### Results for elastic constant C44 and formation energy of crystals that contain ruthenium

Calculated values of the elastic constant C44 and formation energy are reported here for 10 crystals that contain ruthenium. All calculations were carried out in UPET at the PET-OMat-S level.

| crystal | C44 (GPa) | formation energy (eV/atom) |
|---|---|---|
| Ti3Al3RhRu5 (P4mm) | 89.23 | −0.7737 |
| Al5Ni2PtRu2 (P4/mmm) | 97.88 | −0.7206 |
| Al6Ni3PtRu2 (P4/mmm) | 99.32 | −0.7215 |
| Ta2CoRu (P4/mmm) | 64.98 | −0.2095 |
| NiRu7 (P4/mmm) | 134.05 | 0.4694 |
| BaRu2Sb2S (P4/mmm) | 13.96 | −0.3346 |
| TaRu2W (Heusler) | 64.04 | 0.0734 |
| Ti2TaRu4Mo (P4/mmm) | 78.95 | −0.3503 |
| Al4NiRu (R-3m) | 36.24 | −0.3751 |
| Co2PdRu (P4/mmm) | 104.59 | 0.2425 |

The highest elastic constant C44 in the table is found for NiRu7 (134.05 GPa), the lowest for BaRu2Sb2S (13.96 GPa). No consistent trend of the elastic constant C44 with the formation energy could be identified in the table.